Computed maximum atomic spin moment, volume per atom and formation energy of selected crystals of three elements

For 7 crystals of three elements, maximum atomic spin moment, volume per atom and formation energy were computed at the PBE+U level using VASP and are summarized in the table. Mean atomic mass is determined by the formula and was not computed.

```
crystal              max. spin moment of an atom (μB)  volume per atom (Å³)  formation energy (eV/atom)  mean atomic mass (u)
Eu2ReMo3 (P6_3/mmc)                               6.7                  20.3                        0.59                129.66
Eu4InCo (F-43m)                                   6.8                  32.2                       -0.06                130.27
EuGaNi2 (Pnma)                                    6.7                  17.9                       -0.28                 84.77
GdPdPb2 (Cmcm)                                    7.0                  26.3                       -0.39                169.52
Ba2Eu3Si7 (P-62m)                                 6.7                  25.9                       -0.47                 77.26
Gd4Ga12Ni (Im-3m)                                 6.9                  19.0                       -0.55                 89.67
FeBO3 (R-3c)                                      4.3                   9.3                       -2.28                 22.93
```

GdPdPb2 has the largest maximum atomic spin moment in the table (7.0 μB), and FeBO3 has the smallest maximum atomic spin moment (4.3 μB). The data show a general trend of maximum atomic spin moment rising with mean atomic mass. Compared with Gd4Ga12Ni, Eu2ReMo3 has a higher mean atomic mass (129.66 u against 89.67 u), while its maximum atomic spin moment is smaller (6.7 μB against 6.9 μB).